Each row gives one of 17 crystals of space group C2/m that contain carbon, with the density and shear modulus calculated with PET-OMat-S in UPET.

```
crystal	density (g/cm³)	shear modulus (GPa)
SrScC4	3.42	33.98
Al8Ge3C3	3.42	31.27
ZnCd2C3N6	4.44	26.08
SiSnC	5.04	67.31
TiTaAl2C4	6.66	111.26
La4C2N5	6.73	71.54
TiNb4CN4	7.43	128.88
HfTi2Nb3C6	7.71	172.74
Nb5C2N3	7.81	137.13
TiTaV2C4	7.96	176.71
Ta3NbC4	12.59	174.81
ZrTa4C5	12.60	185.13
Ta5CrC6	13.01	160.28
Ta5MoC6	13.37	182.94
Ta8Nb2C5	13.38	109.27
Ta7NbC8	13.43	175.08
Ta5WC6	14.48	176.87
```

Crystals with a higher density tend to have a higher shear modulus, though not in every case. Ta8Nb2C5 runs against this: its density is higher than that of HfTi2Nb3C6 (13.38 g/cm³ against 7.71 g/cm³), yet its shear modulus is lower (109.27 GPa against 172.74 GPa). For the 9 crystals that contain tantalum, the mean density comes to 11.94 g/cm³. For the others it comes to 5.75 g/cm³. For Ta8Nb2C5 and Ta7NbC8, the density is close, at 13.38 g/cm³ and 13.43 g/cm³. The shear modulus, at 109.27 GPa and 175.08 GPa, is not. Down one group of the periodic table, the density rises at every step: Ta5CrC6 13.01 g/cm³, Ta5MoC6 13.37 g/cm³, Ta5WC6 14.48 g/cm³.